Below are the outward shift of the neighbours and defect formation energy of 13 point defects in crystals that contain oxygen, all computed with MACE-MPA-0 using MACE 0.3.16.

| crystal | crystal structure | defect | mean outward shift of neighbours (Å) | defect formation energy (eV) |
|---|---|---|---|---|
| ZrHfSi2O8 | I-4m2 | Si vacancy (site 1 of 2), cell of 35 atoms | 0.05 | 14.379 |
| KTaO3 | cubic perovskite | Ta vacancy, cell of 39 atoms | 0.07 | 17.264 |
| AlIn2Cu3O6 | C2/m | Al-on-Cu antisite (4-fold site), cell of 36 atoms | -0.18 | -1.507 |
| TiO2 | I4_1/amd | O vacancy, +2.4% biaxial strain in the (001) plane, cell of 23 atoms | 0.02 | 1.049 |
| SnSiO4 | Cmmm | Si vacancy, cell of 23 atoms | 0.20 | 12.880 |
| BeO | wurtzite | Be vacancy, cell of 35 atoms | 0.17 | 8.001 |
| ZrHf2Si4SnO16 | Immm | O vacancy (site 2 of 5), cell of 23 atoms | 0.15 | 6.136 |
| TiSiN2O | P2_1 | Si-on-Ti antisite, cell of 30 atoms | -0.16 | 0.389 |
| MgZn5O6 | P31m | Mg-on-Zn antisite (site 2 of 2), cell of 36 atoms | -0.02 | -2.404 |
| Ba2LaTaO6 | C2/m | O vacancy (4-fold site), cell of 29 atoms | 0.14 | 6.271 |
| Al2SiO5 | P-1 | O vacancy (site 5 of 10), cell of 31 atoms | 0.04 | 7.401 |
| HfSi2SnO8 | Cmm2 | O vacancy (site 4 of 4), cell of 23 atoms | 0.15 | 5.693 |
| SiO2 | C2 | O vacancy (site 2 of 8), cell of 23 atoms | -0.25 | 1.854 |

At 0.20 Å, the outward shift of the neighbours of the Si vacancy in SnSiO4 is the largest in the table. At -0.25 Å, that of the O vacancy in SiO2 is the smallest. A larger outward shift of the neighbours tends to go with a higher defect formation energy.

One exception is the O vacancy in ZrHf2Si4SnO16 compared with the Si vacancy in ZrHfSi2O8: a larger outward shift of the neighbours (0.15 Å against 0.05 Å), but a lower defect formation energy (6.136 eV against 14.379 eV). The outward shift of the neighbours averages 0.17 Å among the 3 crystals that contain tin and -0.01 Å among the rest.

The energies given are for neutral defects whose atoms are exchanged with the pure elements.